**A survey of change in volume per atom and distance to the site's neighbours in point defects in crystals that contain antimony**

All entries in the table below, the change in volume per atom and distance to the site's neighbours of 8 point defects in crystals that contain antimony, are results of calculations with PBE performed in VASP.

\begin{tabular}{lrrrr}
\hline
crystal & crystal structure & defect & change in volume (\%) & mean distance to neighbours (Å) \\
\hline
AlSb & zinc blende & 12.5\% Te & 1.16 & 2.799 \\
Al2Ga5Sb4As3 & R3m & 8.33\% Te & 0.71 & 2.759 \\
Ga5Sb2As2P & Imm2 & 20\% Pb & 7.81 & 2.934 \\
InSb & wurtzite & 25\% Te & 4.19 & 2.962 \\
In5Sb2As3 & Cm & 10\% Hg & -0.17 & 2.702 \\
Ga2SbAs & P-4m2 & Se-doped, cell of 32 atoms & -0.18 & 2.624 \\
Al4SbAs3 & R3m & P-doped, cell of 32 atoms & -0.76 & 2.441 \\
GaIn2Sb3 & Pm & 12.5\% Pb & 1.73 & 2.983 \\
\hline
\end{tabular}

In this set, no crystal exceeds Ga5Sb2As2P with 20% Pb in change in volume per atom (7.81 %), and none falls below P-doped Al4SbAs3 (-0.76 %). As a rule, crystals with a larger distance to the site's neighbours also tend to have a larger change in volume per atom, though the tendency is not strict. A counterexample is provided by GaIn2Sb3 with 12.5% Pb and Ga5Sb2As2P with 20% Pb. With a distance to the site's neighbours of 2.983 Å, GaIn2Sb3 with 12.5% Pb lies above Ga5Sb2As2P with 20% Pb at 2.934 Å, but its change in volume per atom, at 1.73 %, is smaller than the 7.81 % found for Ga5Sb2As2P with 20% Pb.